## Electron–phonon coupling constant, lattice parameter c, lattice parameter b and transverse speed of sound computed for crystals of space group C222 that contain germanium

The table below lists the electron–phonon coupling constant, lattice parameter c, lattice parameter b and transverse speed of sound of 11 crystals of space group C222 that contain germanium, calculated with PBEsol in the unnamed code.

\begin{tabular}{lrrrr}
\hline
crystal & electron–phonon coupling λ & c (Å) & b (Å) & transverse speed of sound (km/s) \\
\hline
Ti2VSi4Ge2 & 0.222 & 6.525 & 8.173 & 4.9 \\
Ti2MoSi4Ge2 & 0.236 & 6.530 & 8.219 & 4.8 \\
Ti2TaSi4Ge2 & 0.241 & 6.606 & 8.267 & 4.4 \\
TaV2Ge6 & 0.614 & 6.606 & 8.333 & 3.5 \\
Ti2NbSi4Ge2 & 0.243 & 6.613 & 8.272 & 4.8 \\
Ti2VGe6 & 0.261 & 6.679 & 8.390 & 3.8 \\
TaW2Ge6 & 0.450 & 6.702 & 8.386 & 3.1 \\
TaNb2Ge6 & 0.579 & 6.745 & 8.561 & 3.6 \\
Ti2TaGe6 & 0.264 & 6.751 & 8.468 & 3.6 \\
Ti2NbGe6 & 0.263 & 6.757 & 8.475 & 3.8 \\
Zr2TaGe6 & 0.307 & 6.936 & 8.751 & 3.5 \\
\hline
\end{tabular}

The transverse speed of sound ranges from 3.1 km/s for TaW2Ge6 to 4.9 km/s for Ti2VSi4Ge2. As a rule, though not without exceptions, crystals whose transverse speed of sound is higher have a smaller electron–phonon coupling constant. One departure from the trend involves TaNb2Ge6 and Zr2TaGe6: TaNb2Ge6 has the higher transverse speed of sound of the two (3.6 km/s versus 3.5 km/s) but the larger electron–phonon coupling constant (0.579 versus 0.307). Averaged over the 4 crystals that contain silicon, the transverse speed of sound is 4.7 km/s, and over the others 3.6 km/s. Descending the group, the transverse speed of sound declines steadily (Ti2VSi4Ge2 4.9 km/s, Ti2NbSi4Ge2 4.8 km/s, Ti2TaSi4Ge2 4.4 km/s).